# Crystals that contain indium: maximum zone-centre phonon frequency without LO shift, minimum optical phonon frequency and Young's modulus

Using MACE-MPA-0 in MACE, the maximum zone-centre phonon frequency without LO shift, minimum optical phonon frequency and Young's modulus were calculated for 10 crystals that contain indium, and the results are tabulated below.

| crystal | max. phonon at Γ, no LO shift (cm⁻¹) | min. optical phonon at Γ (cm⁻¹) | Young's modulus (GPa) |
|---|---|---|---|
| InCuSn2 (P4/mmm) | 121.29 | −62.7 | 16.74 |
| In4Si3O12 (I-43d) | 963.15 | −43.8 | 87.55 |
| In4BiSbP2 (R3m) | 277.72 | 25.2 | 38.30 |
| Zn2InAgSe4 (Cm) | 215.84 | 28.9 | 44.61 |
| LiIn2Cu3 (P6_3/mmc) | 264.10 | 31.8 | 23.06 |
| Al2GaInSbAs3 (Amm2) | 333.79 | 44.5 | 71.13 |
| Al3InSb2As2 (Amm2) | 306.74 | 44.9 | 65.22 |
| Li2ScInS4 (P222_1) | 388.33 | 67.2 | 39.09 |
| Sc2InPd (F-43m) | 208.83 | 107.5 | 67.65 |
| Mg2Al2GaInO8 (Pm) | 661.48 | 112.8 | 180.14 |

Where the maximum zone-centre phonon frequency without LO shift is higher, the Young's modulus is mostly higher too. In4BiSbP2 and Sc2InPd run against this: In4BiSbP2 has the higher maximum zone-centre phonon frequency without LO shift (277.72 cm⁻¹ against 208.83 cm⁻¹), yet its Young's modulus is lower, 38.30 GPa against 67.65 GPa. Averaged over the 3 crystals that contain aluminium, the Young's modulus is 105.50 GPa. The remaining crystals average 45.29 GPa. Phonon frequencies listed as negative are imaginary. Where they occur, the structure is not stable in this form.